Using PBEsol as implemented in GPAW, the maximum atomic spin moment and maximum gap near the Fermi level were calculated for 16 point defects in crystals that contain selenium. The results are shown below.

```
crystal     crystal structure                                                              defect  max. spin moment of an atom (μB)  max. gap near the Fermi level (eV)
CdSe              zinc blende                                                            12.5% Mn                             4.122                                 0.2
MnGeP2Se6                   –                           Ge-on-P antisite, sheet, cell of 30 atoms                             3.880                                 0.3
Cd5Te4Se                  R3m                                          Mn-doped, cell of 30 atoms                             4.134                                 0.4
Mo2TeSeS2                   –                                                     8.33% Fe, sheet                             1.150                                 0.4
VCu3Se4                 P-43m                                          Pb-doped, cell of 32 atoms                             0.370                                 0.6
Zn4SeS3                 P-43m                                          Fe-doped, cell of 32 atoms                             3.072                                 0.7
BeSe              zinc blende                                 Be-on-Se antisite, cell of 54 atoms                             0.156                                 1.0
K2Se                   I4/mmm  P-doped, +1.5% biaxial strain in the (001) plane, cell of 24 atoms                             0.263                                 1.0
MgZn4BeSe6               P3m1                                          Sb-doped, cell of 36 atoms                             0.225                                 1.0
Al2TeSe                     –                                    P-doped, sheet, cell of 36 atoms                             0.150                                 1.3
Na2MgSe2                 Ibam                                          As-doped, cell of 30 atoms                             0.248                                 1.3
PtSe2                       –                                                     14.3% In, sheet                             0.048                                 1.4
Mg4Se3S                    Pm                                          Sb-doped, cell of 32 atoms                             0.245                                 1.5
GeAsSe                      –                                   In-doped, sheet, cell of 24 atoms                             0.053                                 1.7
CdSeO3                   Pnma                                                              25% Sb                             0.207                                 2.0
SrLi4Se2I2             P4/mmm                                           S-doped, cell of 36 atoms                             0.212                                 2.5
```

On the whole, the maximum gap near the Fermi level decreases as the maximum atomic spin moment increases. Check Sb-doped Mg4Se3S and the Be-on-Se antisite in BeSe for yourself. Sb-doped Mg4Se3S has the larger maximum atomic spin moment (0.245 μB, against 0.156 μB for the Be-on-Se antisite in BeSe), yet its maximum gap near the Fermi level (1.5 eV) is larger than that of the Be-on-Se antisite in BeSe (1.0 eV).